This table collects 19 crystals that contain aluminium. Their Fermi velocity and density of states near the Fermi level were calculated with VASP at the r2SCAN+rVV10 level. The geometries going into these calculations come from a prior relaxation with PBEsol.

| crystal | structure | mean Fermi velocity (×10⁵ m/s) | DOS within 0.2 eV of the Fermi level (states/eV per atom) |
|---|---|---|---|
| TiAlCoPt | Pmmm | 3.007 | 0.730 |
| AlFe3 | Fm-3m | 3.140 | 0.904 |
| AlNi3 | Cu3Au type | 3.196 | 0.573 |
| AlCo | CsCl type | 3.282 | 0.355 |
| AlNiCuIr | P4mm | 3.321 | 0.636 |
| AlFePtRh | Pmmm | 3.325 | 0.608 |
| AlPt3 | Cu3Au type | 4.018 | 0.633 |
| AlCoCuW | P4mm | 4.095 | 0.487 |
| NbAl2Ru | I-4m2 | 4.155 | 0.473 |
| Al2CoRu | P4/mmm | 5.285 | 0.440 |
| AlRu | CsCl type | 5.826 | 0.755 |
| AlCuPt2 | P4/mmm | 6.343 | 0.185 |
| Al3Ni | R-3m | 7.032 | 0.285 |
| Al3Pt | Cmmm | 7.856 | 0.301 |
| AlCuAg | P3m1 | 9.588 | 0.289 |
| Al2PBr | P4/mmm | 9.793 | 0.340 |
| AlAg | Cmmm | 10.621 | 0.243 |
| Al3Ag | R-3m | 11.282 | 0.323 |
| Al3Ag | Cmmm | 11.942 | 0.335 |

The Fermi velocity mostly runs against the density of states near the Fermi level: when the density of states near the Fermi level is higher, the Fermi velocity is usually lower. One exception is AlRu. Its density of states near the Fermi level is higher than that of AlCo (0.755 states/eV per atom against 0.355 states/eV per atom), yet its Fermi velocity is higher (5.826 ×10⁵ m/s against 3.282 ×10⁵ m/s). The same happens with Al3Ag (Cmmm) and AlCuPt2. Although Al3Ag (Cmmm) has a higher density of states near the Fermi level than AlCuPt2 (0.335 states/eV per atom versus 0.185 states/eV per atom), its Fermi velocity of 11.942 ×10⁵ m/s is higher than that of AlCuPt2, which is 6.343 ×10⁵ m/s. If you split the table, the 4 crystals that contain silver come to a mean density of states near the Fermi level of 0.297 states/eV per atom, compared with 0.514 states/eV per atom for the rest. Of all entries, AlCuPt2 has the lowest density of states near the Fermi level and AlFe3 the highest, at 0.185 states/eV per atom and 0.904 states/eV per atom respectively.